## Data on crystals of space group P3m1: mean nearest-neighbour distance and density

The following data cover 9 crystals of space group P3m1. Their mean nearest-neighbour distance and density were calculated with CHGNet 0.3.0, using the chgnet package. The mean atomic mass is not a calculated result but follows from the formula.

<table>
<tr><th>crystal</th><th>mean nearest-neighbour distance (Å)</th><th>density (g/cm³)</th><th>mean atomic mass (u)</th></tr>
<tr><td>ZnCdTe2</td><td>2.7297</td><td>5.504</td><td>108.25</td></tr>
<tr><td>GaAlAs2</td><td>2.4759</td><td>4.318</td><td>61.64</td></tr>
<tr><td>MgCd3Sn4O8</td><td>2.0972</td><td>5.869</td><td>60.27</td></tr>
<tr><td>Zn2CdS3</td><td>2.3830</td><td>4.234</td><td>56.56</td></tr>
<tr><td>Si3Sn</td><td>2.4346</td><td>3.538</td><td>50.74</td></tr>
<tr><td>Ti3WCN3</td><td>2.1467</td><td>7.822</td><td>47.68</td></tr>
<tr><td>Al3CoCu</td><td>2.4386</td><td>4.781</td><td>40.69</td></tr>
<tr><td>Si2GeC</td><td>2.0594</td><td>4.014</td><td>35.20</td></tr>
<tr><td>ScAl2N3</td><td>1.9257</td><td>3.280</td><td>23.49</td></tr>
</table>

At 2.7297 Å, the mean nearest-neighbour distance of ZnCdTe2 is the largest in the table. The mean nearest-neighbour distance of ScAl2N3, at 1.9257 Å, is the smallest. There is a general tendency for a higher mean atomic mass to be accompanied by a larger mean nearest-neighbour distance. Compare MgCd3Sn4O8 with Al3CoCu: the mean atomic mass is 60.27 u for MgCd3Sn4O8 and 40.69 u for Al3CoCu, so higher for MgCd3Sn4O8, whereas the mean nearest-neighbour distance of MgCd3Sn4O8, 2.0972 Å, is smaller than that of Al3CoCu, 2.4386 Å.